# Transverse speed of sound, minimum optical phonon frequency, density and lattice parameter a for crystals of space group C222

The values in the table are not measured but calculated: transverse speed of sound, minimum optical phonon frequency, density and lattice parameter a for 9 crystals of space group C222, obtained with SevenNet-0 in SevenNet 0.13.0.

```
crystal      transverse speed of sound (km/s)  min. optical phonon at Γ (cm⁻¹)  density (g/cm³)  a (Å)
AlIn3Au2Sb6                               1.1                            29.07            6.167  6.479
Al8NiCuIr2                                1.4                            36.95            6.503  5.325
Zr2HfSiO8                                 3.0                            86.09            5.448  5.513
Fe5Ni3                                    2.2                            95.13            8.315  5.046
Al6P5N                                    3.8                           130.85            2.456  5.306
Ga6P5N                                    2.7                            83.23            4.213  5.368
In6P5N                                    2.2                            58.01            4.875  5.813
TaNbV2O8                                  2.8                            65.51            5.404  5.557
Zr2GeO6                                   2.4                            39.99            2.798  6.136
```

The highest transverse speed of sound in the table is that of Al6P5N, at 3.8 km/s. At the other end stands AlIn3Au2Sb6, with 1.1 km/s. As a rule, the minimum optical phonon frequency and the transverse speed of sound rise together here, although the rule need not hold for every pair.

A case that runs against it is Fe5Ni3, whose minimum optical phonon frequency of 95.13 cm⁻¹ exceeds the 65.51 cm⁻¹ of TaNbV2O8, while its transverse speed of sound of 2.2 km/s is lower than the value for TaNbV2O8, 2.8 km/s. Splitting the table helps: the 3 crystals that contain phosphorus average 2.9 km/s in transverse speed of sound, while the others average 2.1 km/s.